Results for crystals that contain yttrium: band gap and formation energy

Calculations with PBEsol, carried out in Quantum ESPRESSO, gave the band gap and formation energy of 17 crystals that contain yttrium shown in the table.

```
crystal	structure	band gap (eV)	formation energy (eV/atom)
YSc3AlN5	I4mm	0.000	-1.780
Y2CuAgCl8	P-4	2.918	-1.653
Li2Y	cubic Laves	0.000	0.121
YZnAu	I4mm	0.000	-0.543
YAu2Si2	I4/mmm	0.000	-0.646
Y2TaNbO8	P-1	3.537	-3.316
YSc5GaN7	Cm	0.229	-1.736
Y2Al5InN8	R-3m	0.770	-1.109
LaYCl6	P-6	3.980	-2.440
NaYNi4Si2	P-6m2	0.000	-0.460
Y6AlGaN8	P3m1	1.105	-1.457
Y2TaNbO8	C222	2.218	-3.205
YAgSb2	P4/nmm	0.000	-0.679
YScAlN3	C2/c	0.472	-1.572
YMnSi	P4/nmm	0.000	-0.621
Y3Al2GaN6	P3m1	1.426	-1.203
YReSi	P4/nmm	0.000	-0.530
```

When the crystals were compared pairwise, the one with the higher formation energy usually had the smaller band gap. An exception was Y2Al5InN8, whose formation energy of −1.109 eV/atom exceeded the −1.780 eV/atom of YSc3AlN5, while its band gap of 0.770 eV was larger than the 0.000 eV of YSc3AlN5. An additional deviation was observed between Y3Al2GaN6 and YSc5GaN7. Compared with YSc5GaN7, Y3Al2GaN6 showed a higher formation energy (−1.203 eV/atom against −1.736 eV/atom), while its band gap was larger (1.426 eV against 0.229 eV). Averaged over the 4 crystals that contain silicon, the formation energy was −0.564 eV/atom, whereas the average over the rest was −1.582 eV/atom.

Band gaps obtained with PBEsol usually fall short of measured values. These calculations did not establish whether every crystal listed can be synthesised. Some are known only as hypothetical structures.